The table lists the Drude plasma energy and lattice parameter b of 11 crystals of space group F222, calculated with PBEsol in VASP.

```
crystal     Drude plasma energy (eV)  b (Å)
HfTiSi2Ge2                      5.27   8.51
ZrTiSi2Ge2                      5.12   8.58
TiSiGe                          4.98   8.35
TiTaSi2Ge2                      4.23   8.43
TiNbSi2Ge2                      4.17   8.43
TaSiGe                          4.12   8.55
TiVSi2Ge2                       3.76   8.23
TiWSi2Ge2                       3.62   8.41
TiMoSi2Ge2                      3.52   8.40
WSiGe                           3.48   8.08
MoSiGe                          2.26   8.18
```

- As a tendency, the lattice parameter b increases with the Drude plasma energy, so crystals with a higher Drude plasma energy mostly show a larger lattice parameter b.
- Compared with TaSiGe, TiSiGe has a higher Drude plasma energy (4.98 eV against 4.12 eV) but a smaller lattice parameter b (8.35 Å against 8.55 Å), which runs against the trend.
- The series TiVSi2Ge2 3.76 eV, TiNbSi2Ge2 4.17 eV, TiTaSi2Ge2 4.23 eV differs in only one element, taken further down the same group each time, and the Drude plasma energy increases throughout.
- The Drude plasma energy ranges from 2.26 eV for MoSiGe to 5.27 eV for HfTiSi2Ge2.
- Grouping the crystals shows that the 8 which contain titanium reach a mean Drude plasma energy of 4.33 eV, against 3.29 eV for the others.